I ran 15 crystals of four elements through MACE at the MACE-MPA-0 level. The table gives their longitudinal speed of sound, elastic constant C33 and elastic constant C44.

| crystal | longitudinal speed of sound (km/s) | C33 (GPa) | C44 (GPa) |
|---|---|---|---|
| Rb2Ca2SbAs (P4mm) | 3.3 | 32 | 7.5 |
| HgPb2B2O6 (R-3m) | 3.6 | 106 | 6.2 |
| HfTiWC (P-6m2) | 4.7 | 288 | 57.1 |
| ZnAlAsSe (R3m) | 5.1 | 137 | 29.0 |
| TaCoSi2Ge2 (R3m) | 5.2 | 270 | 95.4 |
| Sr2HfTaO6 (P4/mmm) | 5.9 | 325 | 60.1 |
| InFeNiO4 (R3m) | 6.0 | 215 | 67.4 |
| Ba2NbFeO6 (P4/mmm) | 6.3 | 187 | 82.1 |
| HfTiVN3 (P3m1) | 6.9 | 404 | 140.6 |
| Sr3Zr2SnO9 (P4/mmm) | 7.0 | 299 | 71.7 |
| ZrHfTiN3 (I4mm) | 7.1 | 483 | 105.9 |
| LuScAl2O6 (P-3m1) | 7.5 | 268 | 141.8 |
| YScTi2O6 (P-3m1) | 7.5 | 249 | 67.6 |
| Al3GaInN5 (R3m) | 7.9 | 386 | 74.8 |
| TiAlCN (R3m) | 9.2 | 512 | 86.3 |

- The highest longitudinal speed of sound in the table belongs to TiAlCN (9.2 km/s). The lowest belongs to Rb2Ca2SbAs (3.3 km/s).
- Elastic constant C44 and longitudinal speed of sound tend to go together. Where the elastic constant C44 is higher, the longitudinal speed of sound is usually higher too.
- TaCoSi2Ge2 and YScTi2O6 go against this. TaCoSi2Ge2 has the higher elastic constant C44 of the two (95.4 GPa against 67.6 GPa), but its longitudinal speed of sound is lower: 5.2 km/s against 7.5 km/s.
- Likewise for HfTiVN3 and Al3GaInN5. For HfTiVN3 the elastic constant C44 is 140.6 GPa, for Al3GaInN5 it is 74.8 GPa. So HfTiVN3 has the higher elastic constant C44. But the longitudinal speed of sound of HfTiVN3 (6.9 km/s) is lower than that of Al3GaInN5 (7.9 km/s).
- The 4 crystals that contain nitrogen have a mean longitudinal speed of sound of 7.8 km/s. The others average 5.6 km/s.